Computed electron affinity and ionisation energy across films that contain selenium

The table lists electron affinity and ionisation energy for 21 films that contain selenium. All values were obtained from LAK calculations in VASP. Geometry relaxation had been carried out with PBE before these calculations.

| crystal | crystal structure | film | electron affinity (eV) | ionisation energy (eV) |
|---|---|---|---|---|
| Y2Si2SeO6(110) | – | 11 Å, Se at the surface | 2.454 | 6.819 |
| MgCdSeS(11-20) | R3m | 8.4 Å | 3.744 | 6.574 |
| GeSe2(110) | I-42d | 15.0 Å | 4.587 | 6.453 |
| Cd3Se2S(110) | Cmc2_1 | 12.7 Å | 4.300 | 6.243 |
| Mg4CdSe5(11-20) | R3m | 6.4 Å | 3.357 | 6.241 |
| BaSeO4(100) | Pnma | 13.7 Å | 1.878 | 6.107 |
| CdSe(110) | zinc blende | 6.6 Å | 4.059 | 5.986 |
| InAgSe2(110) | I-42d | 10.9 Å | 4.510 | 5.907 |
| Zn3Cd2TeSe4(100) | Imm2 | 8.5 Å | 3.832 | 5.821 |
| Cd3TeSeS(100) | Imm2 | 8.9 Å | 4.085 | 5.670 |
| MgSe(110) | rock salt | 7.8 Å | 3.509 | 5.461 |
| CdPbTeSe(11-20) | R3m | 8.7 Å | 3.245 | 5.339 |
| LaSbSe2O(100) | P4/nmm | 8.1 Å | 4.079 | 5.221 |
| Ge3TeSeS(010) | Cm | 6.0 Å | 4.141 | 5.133 |
| NaBiTeSe(11-20) | R3m | 4.4 Å | 3.051 | 5.001 |
| Pb2TeSe(11-20) | R-3m | 9.0 Å | 3.576 | 4.950 |
| SnPbTeSe(11-20) | R3m | 4.5 Å | 3.447 | 4.791 |
| Bi2SeO2(101) | I4/mmm | 11.2 Å | 2.838 | 4.740 |
| Ge2Sn2Te3Se(010) | Cm | 10.8 Å | 3.938 | 4.699 |
| Pb3TeSe2(100) | Immm | 8.9 Å | 3.596 | 4.669 |
| SnPb2Se2S(11-20) | P3m1 | 8.6 Å | 3.274 | 4.585 |

Across the set, electron affinity spans 1.878 eV (BaSeO4(100)) to 4.587 eV (GeSe2(110)). Across these crystals, ionisation energy does not follow electron affinity in any evident way. A mean electron affinity of 2.812 eV is found for the 4 crystals that contain oxygen. The remaining crystals average 3.779 eV.